## Computed Drude plasma energy and density of crystals of space group P4/nmm

We calculated the Drude plasma energy and density of 10 crystals of space group P4/nmm with PBEsol, using the unnamed code, and the results are collected in the table.

| crystal | Drude plasma energy (eV) | density (g/cm³) |
|---|---|---|
| TiPdSi | 5.1 | 6.6 |
| InCu | 9.7 | 8.4 |
| TiTaSi | 4.2 | 8.8 |
| ZrTaSi | 4.1 | 9.4 |
| ZrTaN | 5.3 | 11.2 |
| HfTaSi | 4.3 | 12.3 |
| TiAu | 4.0 | 12.4 |
| ZrAu | 4.6 | 12.4 |
| GaAu | 6.7 | 13.0 |
| TaMo | 7.6 | 14.1 |

Knowing the Drude plasma energy of a crystal in this table tells us little about its density. The mean Drude plasma energy is 4.4 eV for the 4 crystals that contain silicon and 6.3 eV for all the others. If we change only one element and move it down its group, the Drude plasma energy does not change in one direction: TiTaSi 4.2 eV, ZrTaSi 4.1 eV, HfTaSi 4.3 eV.